## Films that contain rhodium, calculated work function and density of states near the Fermi level

The table lists the work function and density of states near the Fermi level of 12 films that contain rhodium, calculated with r2SCAN in VASP 6.6.1. Structural relaxation was done separately, with PBEsol.

| crystal | crystal structure | film | work function (eV) | DOS within 0.2 eV of the Fermi level (states/eV per atom) |
|---|---|---|---|---|
| RhRu5(100) | C2/m | 6.5 Å | 5.20 | 1.0 |
| Al4CoRh2Ru(110) | P4mm | 4.2 Å | 4.76 | 0.8 |
| Ta2Nb3Rh5(101) | – | 11 Å, Ta at the surface | 4.49 | 0.6 |
| MnRh2Ge(110) | Heusler | 6.4 Å | 4.57 | 0.6 |
| RhPb(10-10) | P6/mmm | 11.4 Å | 4.08 | 0.6 |
| Al2RhRu(110) | – | 10 Å, Al at the surface | 4.76 | 0.5 |
| Al3Rh(110) | P4/mmm | 4.0 Å | 4.50 | 0.5 |
| BaRh2As2(101) | I4/mmm | 11.5 Å | 4.09 | 0.5 |
| MgFeRh2(110) | – | 8 Å, Mg at the surface | 4.20 | 0.4 |
| Li2GaRh(110) | F-43m | 4.2 Å | 3.42 | 0.4 |
| LiAl2Rh(110) | Heusler | 12.7 Å | 4.31 | 0.4 |
| Li4RhH4(001) | I4/m | 8.1 Å | 2.99 | 0.2 |

Of all entries, RhRu5(100) has the largest work function and Li4RhH4(001) the smallest: 5.20 eV and 2.99 eV. Work function and density of states near the Fermi level mostly rise together: a larger work function usually means a higher density of states near the Fermi level. Counterexample: Al2RhRu(110) and Ta2Nb3Rh5(101). Work function: 4.76 eV and 4.49 eV. Density of states near the Fermi level: 0.5 states/eV per atom and 0.6 states/eV per atom. So Al2RhRu(110) has the larger work function and yet the lower density of states near the Fermi level.